Crystals of space group P-3m1, mean nearest-neighbour distance, formation energy and density

Below are mean nearest-neighbour distance, formation energy and density for 15 crystals of space group P-3m1. The values were computed with r2SCAN, using VASP. Unlike the other values, the mean atomic mass is not computed. It is derived from the formula.

```
crystal,mean atomic mass (u),mean nearest-neighbour distance (Å),formation energy (eV/atom),density (g/cm³)
ZnCd5O6,60,2.3133,-1.2878,8.0
MnCdS2,58,2.6471,-0.8524,5.0
NiRh2Ge3,80,2.5743,-0.1711,9.7
Cd3Se2S,88,2.7962,-0.6611,6.6
NaCu4Se4,66,2.4518,-0.3979,5.6
SrCa2Te3,92,3.2294,-1.9561,4.4
Zr2HfO6,51,2.1872,-3.7795,7.8
Ba3SrNb2O9,55,2.1881,-3.2286,5.8
Hf3TiAl2C2,83,2.3984,-0.8008,8.6
Pt3Mo2,155,2.7372,0.0857,16.6
Zr2CN4,36,1.7299,-1.3474,4.7
MnFe3Co2,57,2.4496,-0.0633,8.0
HfTaN2,97,2.2514,-1.2825,14.2
Sr3Sc2TiO9,36,2.1575,-3.2074,4.6
Ta4V6SiSn,98,2.6054,-0.2170,10.6
```

Of the crystals listed, SrCa2Te3 has the largest mean nearest-neighbour distance and Zr2CN4 the smallest. As a tendency, mean nearest-neighbour distance is larger in crystals whose mean atomic mass is higher. HfTaN2 and MnCdS2 depart from this. The mean atomic mass of HfTaN2 is higher (97 u against 58 u), but its mean nearest-neighbour distance is smaller (2.2514 Å against 2.6471 Å). Some of these crystals exist only on paper. The calculations do not show whether each can be made.